# Summary of formation energy and density for crystals that contain titanium

For 10 crystals that contain titanium, the formation energy and density were calculated with SevenNet-0 in SevenNet. The results are given in the following table.

| crystal | structure | formation energy (eV/atom) | density (g/cm³) |
|---|---|---|---|
| TiSi2 | Cmcm | -0.5991 | 4.01 |
| Ti5SnAs6 | C2/m | -0.7218 | 6.10 |
| TiNbWN3 | P3m1 | -0.9208 | 9.77 |
| Ti3TaCN3 | P-6m2 | -1.2624 | 6.66 |
| Hf2Ti3TaN6 | Cm | -1.6809 | 10.03 |
| HfTiPb2O6 | Imm2 | -2.4682 | 8.93 |
| BaTi3Pb2O9 | Cmmm | -2.5931 | 7.30 |
| Mg2TiSiO6 | R-3 | -2.8197 | 3.73 |
| TiO2 | P4_2/nmc | -2.9736 | 4.36 |
| BaSrTi2O6 | I4mm | -3.1528 | 5.33 |

Of the crystals in the table, Hf2Ti3TaN6 has the highest density, at 10.03 g/cm³, and Mg2TiSiO6 has the lowest, at 3.73 g/cm³. Comparing formation energy with density across the table does not reveal a consistent trend. A mean density of 8.82 g/cm³ is obtained for the 3 crystals that contain nitrogen, against 5.68 g/cm³ for all others.